**Crystals of three elements: formation energy and effective hole mass**

We report the formation energy and effective hole mass of 9 crystals of three elements. The values were obtained from PBEsol calculations in GPAW. The column for mean atomic mass is derived from the formula, not from the calculations.

| crystal | structure | formation energy (eV/atom) | mean atomic mass (u) | hole mass (mₑ) |
|---|---|---|---|---|
| Ga2GeTe | I-42d | -0.161 | 85 | 0.1 |
| Ge3Te2S | Cm | -0.150 | 84 | 0.1 |
| Al2SbAs | C222 | -0.261 | 63 | 0.2 |
| Zn3CdP8 | C222 | -0.158 | 46 | 0.2 |
| NaLi2Sb | P6_3mc | -0.542 | 40 | 0.4 |
| Si7SnC8 | P3m1 | -0.050 | 26 | 0.6 |
| TiGe3O8 | C2/m | -2.071 | 33 | 1.4 |
| AuReO4 | I4_1/a | -0.985 | 75 | 1.5 |
| TiGeO4 | I-4m2 | -2.387 | 31 | 1.8 |

There is a tendency for the effective hole mass to be smaller where the formation energy is higher. The tendency does not hold for Si7SnC8 and Ga2GeTe. Although Si7SnC8 has a higher formation energy, -0.050 eV/atom compared with -0.161 eV/atom, its effective hole mass of 0.6 mₑ is larger than the 0.1 mₑ of Ga2GeTe. Averaged over the 3 crystals that contain oxygen, the effective hole mass is 1.6 mₑ, against 0.3 mₑ for the rest.